Minimum optical phonon frequency and density of crystals that contain niobium

For 10 crystals that contain niobium, the table gives minimum optical phonon frequency and density as calculated with PET-MAD-S 1.6 in UPET 0.3.1.

```
crystal     structure  min. optical phonon at Γ (cm⁻¹)  density (g/cm³)
TaNbN2             Pc                           162.36           11.558
HfNbAl6          C2/m                           146.76            5.492
NbW              Cmmm                           145.81           13.578
Zr2NbV2Re        C2/m                           128.29            8.768
Li2NbBiO6         R-3                           104.34            6.134
ZrNbGe4          F222                            88.65            7.678
TaNbS8           P422                            80.39            4.681
LuZrNbAl         Pmm2                            61.10            7.636
Ta2NbSbO10       Amm2                            50.34            5.132
ZrTi2NbSi4       Pmm2                           -59.03            5.101
```

In most cases, the crystals with the higher density also have the higher minimum optical phonon frequency. Exceptions exist. For ZrNbGe4, the density is 7.678 g/cm³ and the minimum optical phonon frequency 88.65 cm⁻¹, for HfNbAl6 they are 5.492 g/cm³ and 146.76 cm⁻¹, so the density of ZrNbGe4 is higher while its minimum optical phonon frequency is lower. Averaged over the 4 crystals that contain zirconium, the minimum optical phonon frequency is 54.75 cm⁻¹, against 115.00 cm⁻¹ for the others. The minimum optical phonon frequency is highest for TaNbN2 and lowest for ZrTi2NbSi4, at 162.36 cm⁻¹ and -59.03 cm⁻¹. Ta2NbSbO10 and ZrTi2NbSi4 have nearly the same density, 5.132 g/cm³ and 5.101 g/cm³, but clearly different minimum optical phonon frequencies, 50.34 cm⁻¹ and -59.03 cm⁻¹.

Imaginary frequencies appear in the table with a negative sign. Each one means that the structure, as given, is not stable.